Results for films that contain oxygen: minimum direct gap, surface energy and mean nearest-neighbour distance

Quantum ESPRESSO 7.5 calculations at the PBE level provide the minimum direct gap, surface energy and mean nearest-neighbour distance listed here for 11 films that contain oxygen.

```
crystal          crystal structure    film  minimum direct gap (eV)  surface energy (J/m²)  mean nearest-neighbour distance (Å)
ZnSnO3(11-20)                  R3c   8.0 Å                      0.9                  1.189                                 1.99
ScZnInO4(11-20)                R3m   6.9 Å                      1.8                  0.966                                 1.99
TaVO5(100)                  Pmn2_1   7.5 Å                      2.0                  0.379                                 1.75
ZrO2(001)                 I4_1/amd  16.2 Å                      3.2                  1.095                                 2.08
TiO2(001)                 P4_2/mnm   7.4 Å                      1.6                  1.567                                 1.88
YClO(100)                   P4/nmm   9.8 Å                      4.6                  0.707                                 2.44
HfSiO4(110)                  F-43m  11.7 Å                      0.8                  1.511                                 1.68
GeSnO4(001)                 P2_1/c   7.7 Å                      1.2                  1.241                                 1.87
MgO(110)                 rock salt  18.0 Å                      2.1                  2.139                                 2.09
MgZn4CdO6(010)                  Cm   5.0 Å                      1.8                  0.871                                 1.93
Y2O3(0001)                    R-3c  10.0 Å                      2.4                  1.365                                 2.17
```

Crystals with a larger mean nearest-neighbour distance mostly have a larger minimum direct gap as well. Not every pair follows this. For ZnSnO3(11-20), the mean nearest-neighbour distance is larger than for TaVO5(100) (1.99 Å against 1.75 Å), but the minimum direct gap is smaller (0.9 eV against 2.0 eV). The largest minimum direct gap in the table belongs to YClO(100) (4.6 eV), the smallest to HfSiO4(110) (0.8 eV).